Here you find 13 crystals of four elements. For each of them, the elastic constant C33 and maximum zone-centre phonon frequency without LO shift were calculated with SevenNet-0 in SevenNet 0.13.0, and the table shows the results.

```
crystal              C33 (GPa)  max. phonon at Γ, no LO shift (cm⁻¹)
Cs2HgPbBr6 (P4/mmm)       41.0                                   134
AlGaIn2Sb4 (P3m1)         63.5                                   272
GaIn2BiSe6 (R3)           64.3                                   177
AlGaInSb3 (P3m1)          64.6                                   276
Li2TaNbS6 (R3)            74.6                                   448
ZnCrInFe (P4mm)          108.5                                   189
ErTaS2O2 (R-3m)          130.9                                   612
Au5HgSbO6 (P-31c)        169.7                                   568
SrZrS2F2 (P4mm)          184.6                                   408
ZrHfNb2O8 (P-4m2)        196.3                                   545
Zr2TiNbO8 (I-4)          224.5                                   617
ZrCrCN (R3m)             232.1                                   573
Hf2MoCN2 (P-3m1)         438.2                                   536
```

The elastic constant C33 and the maximum zone-centre phonon frequency without LO shift tend to move together in this table, although not every pair of crystals follows the pattern. Not every pair fits. Take Hf2MoCN2 (elastic constant C33 438.2 GPa, maximum zone-centre phonon frequency without LO shift 536 cm⁻¹) and ErTaS2O2 (elastic constant C33 130.9 GPa, maximum zone-centre phonon frequency without LO shift 612 cm⁻¹): Hf2MoCN2 has the higher elastic constant C33, yet its maximum zone-centre phonon frequency without LO shift is lower.